Minimum optical phonon frequency and formation energy were calculated for 6 crystals that contain selenium with PBE+D3(BJ) in VASP and are collected below.

| crystal | min. optical phonon at Γ (cm⁻¹) | formation energy (eV/atom) |
|---|---|---|
| IrSe2 (CdI2 type) | 151.95 | -0.2613 |
| SnSe2 (CdI2 type) | 123.37 | -0.3680 |
| HfPt2Se6 (P-3m1) | 26.46 | -0.6902 |
| TiPtSe2S2 (Pm) | 96.19 | -0.7870 |
| ZrSeS (R3m) | 99.42 | -1.3435 |
| Hf3Se2S4 (P3m1) | 20.16 | -1.5747 |

Crystals with a higher minimum optical phonon frequency mostly have a higher formation energy as well. Counterexample: minimum optical phonon frequency of ZrSeS is higher than that of HfPt2Se6 (99.42 cm⁻¹, 26.46 cm⁻¹), yet the formation energy of ZrSeS is lower (-1.3435 eV/atom, -0.6902 eV/atom). The highest formation energy belongs to IrSe2 (-0.2613 eV/atom) and the lowest to Hf3Se2S4 (-1.5747 eV/atom). Crystals that contain sulfur: 3, mean formation energy -1.2351 eV/atom. All others: mean -0.4398 eV/atom.